Computed minimum direct gap and electron affinity for a set of films with (010) faces

For each of the 11 films with (010) faces below, the minimum direct gap and electron affinity were calculated with PW91, using GPAW. These calculations start from structures that had already been relaxed with PBE.

| crystal | crystal structure | film | minimum direct gap (eV) | electron affinity (eV) |
|---|---|---|---|---|
| GeSn2Te2Se(010) | P2_1/m | 8.7 Å | 0.750 | 3.84 |
| AlGa2Sb2As(010) | – | 9 Å, As at the surface | 0.788 | 3.95 |
| GaInAsP(010) | Cm | 6.2 Å | 0.798 | 4.51 |
| Al2GaAs3(010) | – | 12 Å, As at the surface | 1.435 | 4.12 |
| Al2GaAs2P(010) | – | 12 Å, P at the surface | 1.468 | 4.23 |
| K2Au2GeSe4(010) | – | 10 Å, Se at the surface | 1.478 | 3.61 |
| MgZnCd2Te4(010) | Cm | 9.2 Å | 1.711 | 3.76 |
| Mg2TeS(010) | Cm | 4.3 Å | 3.185 | 3.00 |
| MgSiN2(010) | Pna2_1 | 16.2 Å | 3.225 | 2.50 |
| MgHf2O5(010) | Cmcm | 10.4 Å | 3.612 | 3.65 |
| MgBe3O4(010) | Cm | 7.1 Å | 3.862 | 1.98 |

The minimum direct gap is largest for MgBe3O4(010), at 3.862 eV, and smallest for GeSn2Te2Se(010), at 0.750 eV. Crystals with a larger electron affinity generally have a smaller minimum direct gap, though not without exception. Compare Al2GaAs2P(010) and GeSn2Te2Se(010): the electron affinity is larger for Al2GaAs2P(010) (4.23 eV as opposed to 3.84 eV), yet the minimum direct gap of Al2GaAs2P(010) is larger, at 1.468 eV against 0.750 eV. Although the electron affinity is nearly equal for K2Au2GeSe4(010) and MgHf2O5(010) (3.61 eV against 3.65 eV), their minimum direct gap differs markedly: 1.478 eV against 3.612 eV. Among the 5 crystals that contain magnesium, the minimum direct gap averages 3.119 eV. Among the remaining crystals it averages 1.119 eV.